# The longitudinal speed of sound, Poisson's ratio and Debye temperature of crystals that contain barium

The entries of the following table give the longitudinal speed of sound, Poisson's ratio and Debye temperature of 6 crystals that contain barium, as computed with PBEsol in VASP.

| crystal | structure | longitudinal speed of sound (km/s) | Poisson's ratio | elastic Debye temperature (K) |
|---|---|---|---|---|
| BaGaSiH | P3m1 | 4.71 | 0.1847 | 354.66 |
| Ba4SO3 | Pm-3m | 4.45 | 0.2728 | 285.56 |
| Ba2SeS3 | P1 | 3.65 | 0.3472 | 191.76 |
| Ba2CdSe2F2 | P-4m2 | 3.82 | 0.2871 | 239.34 |
| BaMgO2 | P4/mmm | 5.70 | 0.2761 | 413.80 |
| BaZrSeO2 | P4/mmm | 5.72 | 0.2594 | 401.35 |

At 0.3472, the Poisson's ratio of Ba2SeS3 is highest among these crystals, and at 0.1847, that of BaGaSiH is lowest. Sorting the crystals by longitudinal speed of sound reveals a general tendency for the Poisson's ratio to be lower where the longitudinal speed of sound is higher. A counterexample is provided by BaMgO2, whose longitudinal speed of sound of 5.70 km/s is higher than the 4.71 km/s of BaGaSiH, while its Poisson's ratio of 0.2761 is higher than that of BaGaSiH, which is 0.1847.